### Calculated formation energy and minimum direct gap: crystals that contain zinc

Calculated formation energy and minimum direct gap are given here for 10 crystals that contain zinc. The method is PBEsol, and the program is Quantum ESPRESSO. No calculation enters the mean atomic mass. It is fixed by the composition.

| crystal | structure | mean atomic mass (u) | formation energy (eV/atom) | minimum direct gap (eV) |
|---|---|---|---|---|
| Ca3ZnO4 | Pmm2 | 31.20 | -2.533 | 2.178 |
| Zn2Ga3InO8 | R-3m | 41.62 | -1.777 | 2.035 |
| Zn4SeS3 | Pm | 54.58 | -0.775 | 1.748 |
| ZnCd3S4 | Cm | 66.36 | -0.660 | 1.185 |
| MgZnCd2Se4 | P222_1 | 78.80 | -0.741 | 1.093 |
| Mg2Zn2Te3S | Cm | 74.28 | -0.684 | 1.058 |
| Zn4CdSe5 | I-4m2 | 76.88 | -0.635 | 0.971 |
| Zn2PbTe2Se | Cm | 112.02 | -0.323 | 0.838 |
| Zn2InCuS4 | I-42m | 54.67 | -0.668 | 0.774 |
| Mg3Zn3P4 | P-43m | 39.30 | -0.253 | 0.772 |

Crystals with a higher formation energy mostly have a smaller minimum direct gap. The rule has exceptions. The tendency fails for ZnCd3S4 and Mg2Zn2Te3S. The formation energy is -0.660 eV/atom for ZnCd3S4 and -0.684 eV/atom for Mg2Zn2Te3S. The minimum direct gap is 1.185 eV for ZnCd3S4 and 1.058 eV for Mg2Zn2Te3S, so that of ZnCd3S4 is larger. At 2.178 eV, Ca3ZnO4 has the largest minimum direct gap in the table. At the other end stands Mg3Zn3P4, with 0.772 eV.